The following table presents the band gaps of 18 crystals that contain scandium, as calculated with LDA using SIESTA. Structural relaxation preceded these calculations and was performed with rev-vdW-DF2. The mean atomic mass follows from the formula of each compound and is included for reference, not as a calculated result.

```
crystal      structure  mean atomic mass (u)  band gap (eV)
Sc2GeSb2Te7       P3m1                   108           0.45
ScGe2SbTe5        P3m1                   106           0.40
Sc2Ge2Te5         P3m1                    97           0.00
ScGe2SbSe5        P3m1                    79           0.65
Sc2TeSe2           R3m                    75           0.26
Sc2GeTe2S2         R3m                    69           0.00
ScInPBr           P4mm                    68           0.00
Sc4Te3S3            Cm                    66           0.23
ScGe2SbS5         P3m1                    52           0.76
Sc2CoIrO6         P4mm                    44           0.00
Sc2Ge2O5         P-3m1                    35           0.98
Sc3AlB2N6         Amm2                    22           0.39
ScBN2            P-6m2                    21           0.00
ScBN2            P-3m1                    21           0.00
ScB2N3            C2/m                    18           0.00
ScB3N4            Pmm2                    17           0.00
ScB5N6              Cm                    15           2.93
ScB7N8            Amm2                    15           1.61
```

In the present set, the band gap offers no clear indication of the mean atomic mass. The series ScGe2SbS5 0.76 eV, ScGe2SbSe5 0.65 eV, ScGe2SbTe5 0.40 eV, in which one element is exchanged for heavier members of its group, shows a band gap that decreases at each step.